For 6 crystals of space group Pmn2_1 that contain fluorine, the formation energy and minimum direct gap given below were calculated with PBE using VASP 6.6.1. The mean atomic mass is not a calculated result but follows from the chemical formula.

```
crystal,formation energy (eV/atom),mean atomic mass (u),minimum direct gap (eV)
CaMgF4,-3.60,23.40,6.3
SrMgF4,-3.58,31.32,6.1
BaSrF4,-3.85,50.16,6.8
BaMgF4,-3.51,39.60,5.8
LiAgF2,-1.94,38.20,1.7
MgPbF4,-2.81,51.25,4.7
```

The order by minimum direct gap is the exact reverse of the order by formation energy, without exception. Along CaMgF4 6.3 eV, SrMgF4 6.1 eV, BaMgF4 5.8 eV, with one element descending its group, the minimum direct gap drops at every step.